Calculated formation energy, lattice parameter a and density of crystals of space group P4/nmm that contain lead

The table below gives the formation energy, lattice parameter a and density of 11 crystals of space group P4/nmm that contain lead. I calculated all values with PBEsol in GPAW.

| crystal | formation energy (eV/atom) | a (Å) | density (g/cm³) |
|---|---|---|---|
| PbBrF | -1.72 | 4.14 | 7.851 |
| HgPbSe | -0.33 | 4.27 | 9.872 |
| MnAlPb | 0.13 | 4.13 | 8.845 |
| ZnPbPF | -0.90 | 3.95 | 7.553 |
| MnPbAsF | -0.87 | 4.00 | 8.102 |
| BaMg2Pb2 | -0.43 | 4.93 | 6.699 |
| NiPdPb | -0.04 | 3.97 | 12.243 |
| CaZn2Pb2 | -0.14 | 4.64 | 7.844 |
| ZrCuPb2 | -0.10 | 4.30 | 11.228 |
| CaTi2Pb2 | 0.13 | 4.43 | 7.287 |
| NaAlPb | -0.05 | 4.46 | 5.466 |

Taking the 3 crystals that contain fluorine as a group, I obtain a mean formation energy of -1.16 eV/atom, against -0.10 eV/atom for all other entries. No clear trend links the formation energies in the table to the lattice parameters a.